## Computed degree of spin polarisation near the Fermi level, mean nearest-neighbour distance and net spin moment per atom for crystals of space group Pmmm

The table lists the degree of spin polarisation near the Fermi level, mean nearest-neighbour distance and net spin moment per atom of 8 crystals of space group Pmmm, calculated with PBE in Quantum ESPRESSO.

```
crystal    degree of spin polarisation (%)  mean nearest-neighbour distance (Å)  net moment per atom (μB)
MnFePd5Pt                               13                               2.7436                      1.10
NiPdPt2                                 41                               2.6858                      0.43
FeNiPt2                                 51                               2.6631                      1.09
Fe2Co3Au3                               66                               2.6248                      1.38
MnCoNi5Pt                               49                               2.5301                      1.06
Fe2NiPt                                 51                               2.5273                      1.66
MnFeNi5Pt                               42                               2.5127                      1.25
MnFe2Co                                 44                               2.4546                      2.07
```

In general, the mean nearest-neighbour distance was smaller where the net spin moment per atom was larger. An exception appeared between MnFePd5Pt and MnCoNi5Pt. The net spin moment per atom was 1.10 μB for MnFePd5Pt and 1.06 μB for MnCoNi5Pt, but the mean nearest-neighbour distance was 2.7436 Å and 2.5301 Å, so the mean nearest-neighbour distance of MnFePd5Pt was larger. Of all entries, MnFePd5Pt gave the largest mean nearest-neighbour distance (2.7436 Å) and MnFe2Co the smallest (2.4546 Å). Calculations of this kind left open whether all these crystals can be made. Several of them are known only as computed structures.